**Computed elastic constant C44, Poisson's ratio and elastic constant C33 of crystals of space group P-6m2**

Computed values of the elastic constant C44, Poisson's ratio and elastic constant C33 are given for 17 crystals of space group P-6m2. We used MACE-MPA-0 within MACE 0.3.16.

```
crystal       C44 (GPa)  Poisson's ratio  C33 (GPa)
WMo2N3              205           0.2882     897.34
RhRu3               161           0.2605     584.76
PtRu7               149           0.2655     578.86
Zr3MoN4             111           0.2699     357.00
TaAlMoC             111           0.2738     233.26
RuMo3N4             108           0.3255     772.03
TaCo6W               90           0.3043     437.77
Sc2AlInO6            83           0.3285     238.27
Y2Fe2Ni6CuPt         62           0.3134     288.27
TiAl6Co              55           0.3117     226.14
Fe2SbSe              53           0.2822     127.77
InNi2Ag              30           0.3533     176.89
Sr2Au2AsP            28           0.2620      74.93
Zr3Mn3Sn2            25           0.3791     103.51
InAgBi2              17           0.4032      67.18
Mg2ZnCdAgAu          12           0.3716      92.50
Sc2Se2S              10           0.3446     156.63
```

The Poisson's ratio spans from 0.2605 for RhRu3 to 0.4032 for InAgBi2. Crystals with a higher elastic constant C44 tend to have a lower Poisson's ratio. The trend is not strict. The trend does not hold for RuMo3N4 and Sr2Au2AsP. RuMo3N4 has an elastic constant C44 of 108 GPa, which is higher than the 28 GPa of Sr2Au2AsP. Its Poisson's ratio of 0.3255 is still higher than the 0.2620 of Sr2Au2AsP.